## Survey of shear modulus and elastic constant C33 across crystals that contain carbon

The table below gives the shear modulus and elastic constant C33 of 10 crystals that contain carbon, calculated with PET-OMat-S in UPET.

```
crystal,shear modulus (GPa),C33 (GPa)
KIn2SbC (P4mm),9.7,24.0
Hf4PtSnC4 (P3m1),29.3,194.4
TaC (P6_3mc),55.3,272.3
Ti3Fe6Sn2C (P-3m1),67.4,328.8
Ti2Si3C5 (P3m1),90.3,341.8
Hf8Al4CN3 (P-3m1),94.4,245.1
Zr2BC (P-3m1),113.4,303.3
Ti2MoSiC2 (P-6m2),124.7,356.7
HfNb2CrC4 (R3m),153.6,401.9
W2MoC3 (P-6m2),252.4,900.3
```

- The highest shear modulus in the table belongs to W2MoC3 (252.4 GPa). The lowest shear modulus belongs to KIn2SbC (9.7 GPa).
- There is a general tendency for the elastic constant C33 to be higher where the shear modulus is higher, although the pattern is not strict.
- Hf8Al4CN3 and Ti3Fe6Sn2C illustrate an exception: the shear modulus of Hf8Al4CN3 (94.4 GPa) is higher than that of Ti3Fe6Sn2C (67.4 GPa), but the elastic constant C33 of Hf8Al4CN3 (245.1 GPa) is lower than that of Ti3Fe6Sn2C (328.8 GPa).